Calculated density and mean nearest-neighbour distance of crystals of three elements

Listed below are the density and mean nearest-neighbour distance of 12 crystals of three elements. All values are calculated, with PBE as the method and Quantum ESPRESSO 7.5 as the program.

\begin{tabular}{lrrr}
\hline
crystal & structure & density (g/cm³) & mean nearest-neighbour distance (Å) \\
\hline
Na3ScI6 & Fm-3m & 3.4 & 3.1661 \\
TiAl2Ag & R3m & 5.2 & 2.8175 \\
Cd5Te3Se2 & Cm & 5.4 & 2.7434 \\
CaCuP & P6\_3/mmc & 4.0 & 2.5724 \\
Zr3HfS8 & P-43m & 4.7 & 2.5488 \\
ZnCr2S4 & spinel & 3.9 & 2.3700 \\
Zr6CN3 & R3 & 6.8 & 2.2752 \\
Zr2Hf2N3 & R3m & 10.1 & 2.2671 \\
Cd2SnO4 & Pbam & 7.3 & 2.1572 \\
Ti3MoN2 & C222\_1 & 5.9 & 2.0315 \\
TaAsO4 & Cmmm & 7.1 & 2.0196 \\
TiIrO3 & R-3 & 8.7 & 2.0106 \\
\hline
\end{tabular}

The largest mean nearest-neighbour distance in the table belongs to Na3ScI6 (3.1661 Å), the smallest to TiIrO3 (2.0106 Å). Where the density is higher, the mean nearest-neighbour distance is usually smaller. One departure from the trend concerns TiAl2Ag and ZnCr2S4. With a density of 5.2 g/cm³, TiAl2Ag lies above ZnCr2S4 at 3.9 g/cm³, but its mean nearest-neighbour distance, 2.8175 Å, is larger than that of ZnCr2S4, 2.3700 Å.